Density and longitudinal speed of sound in a set of crystals of space group Cm

What follows is a table of 15 crystals of space group Cm with their density and longitudinal speed of sound. None of the values is measured. All were calculated at the GFN1-xTB level using tblite.

| crystal | density (g/cm³) | longitudinal speed of sound (km/s) |
|---|---|---|
| In2AsP | 5.111 | 4.1 |
| Ga2AsP | 4.395 | 4.9 |
| AlGaIn2AsP3 | 4.321 | 5.0 |
| AlGa2In2AsP4 | 4.210 | 5.1 |
| GaInP2 | 4.256 | 5.2 |
| AlGa3In2AsP5 | 4.133 | 5.3 |
| AlGaIn2P4 | 3.913 | 5.4 |
| ScGa5N6 | 5.354 | 5.4 |
| Al5InAs3P3 | 3.540 | 5.4 |
| Al4As3P | 3.504 | 5.6 |
| Al3GaIn2P6 | 3.407 | 5.8 |
| Al2AsP | 3.092 | 6.0 |
| Be6TeSe5 | 4.486 | 6.2 |
| Si9Ge5 | 3.203 | 6.5 |
| B4P3N | 2.988 | 11.2 |

There is an inverse tendency here: a higher density usually comes with a lower longitudinal speed of sound. Be6TeSe5 does not fit this tendency: its density is higher than that of AlGa3In2AsP5 (4.486 g/cm³ against 4.133 g/cm³), yet its longitudinal speed of sound is higher (6.2 km/s against 5.3 km/s). Likewise, when we compare ScGa5N6 with AlGaIn2AsP3, ScGa5N6 has the higher density of the two, at 5.354 g/cm³ versus 4.321 g/cm³, whereas its longitudinal speed of sound, 5.4 km/s, is higher than that of AlGaIn2AsP3, which is 5.0 km/s. Consider the series Al2AsP 6.0 km/s, Ga2AsP 4.9 km/s, In2AsP 4.1 km/s. Only one element changes, moving down its group, and each step brings a smaller value of the longitudinal speed of sound.